### Point defects in crystals that contain magnesium, calculated maximum gap near the Fermi level, defect formation energy and outward shift of the neighbours

For 14 point defects in crystals that contain magnesium, maximum gap near the Fermi level, defect formation energy and outward shift of the neighbours were calculated with r2SCAN using VASP. The results are tabulated below.

```
crystal	crystal structure	defect	max. gap near the Fermi level (eV)	defect formation energy (eV)	mean outward shift of neighbours (Å)
MgCN2	R-3m	Mg vacancy, cell of 31 atoms	4.14	7.332	0.158
MgScGaO4	R3m	Sc-on-Mg antisite, cell of 28 atoms	3.73	-0.023	0.009
MgZnO2	R-3m	Zn-on-Mg antisite, cell of 28 atoms	2.98	2.966	0.028
Mg3Zn3SeS5	P3m1	Se-on-S antisite (site 5 of 5), cell of 36 atoms	2.46	0.243	0.087
Mg4CdSe5	R3m	Mg vacancy (site 3 of 4), cell of 29 atoms	2.18	5.735	0.031
MgZn2O3	R3	O vacancy (site 4 of 4), cell of 23 atoms	2.03	4.273	-0.204
Mg2ZnCdTe4	Cm	Mg-on-Cd antisite, cell of 32 atoms	1.97	-0.971	-0.041
MgCd2S3	P3m1	Cd vacancy (site 1 of 2), cell of 23 atoms	1.81	4.590	0.070
MgZn5O6	P3m1	Mg-on-Zn antisite (site 5 of 5), cell of 36 atoms	1.58	-2.548	-0.015
MgSiAs2	I-42d	Mg vacancy, cell of 31 atoms	1.46	3.594	-0.117
MgSc2S4	spinel	S vacancy, cell of 27 atoms	1.38	4.716	-0.105
Mg3CdTeS3	P3m1	Te vacancy, cell of 31 atoms	1.06	3.096	-0.090
Mg2AlIN2	I-4m2	I vacancy, cell of 29 atoms	0.61	1.960	-0.237
MgZn2Cd3O6	P3m1	Zn-on-Cd antisite (site 3 of 3), cell of 48 atoms	0.50	-1.114	-0.188
```

The outward shift of the neighbours ranges from -0.237 Å for the I vacancy in Mg2AlIN2 to 0.158 Å for the Mg vacancy in MgCN2. A larger maximum gap near the Fermi level generally goes with a larger outward shift of the neighbours in this set. One exception is the O vacancy in MgZn2O3 compared with the Te vacancy in Mg3CdTeS3: its maximum gap near the Fermi level is larger (2.03 eV against 1.06 eV), but its outward shift of the neighbours is smaller (-0.204 Å against -0.090 Å).

The defects are neutral, and their energies are for atoms exchanged with the pure elements.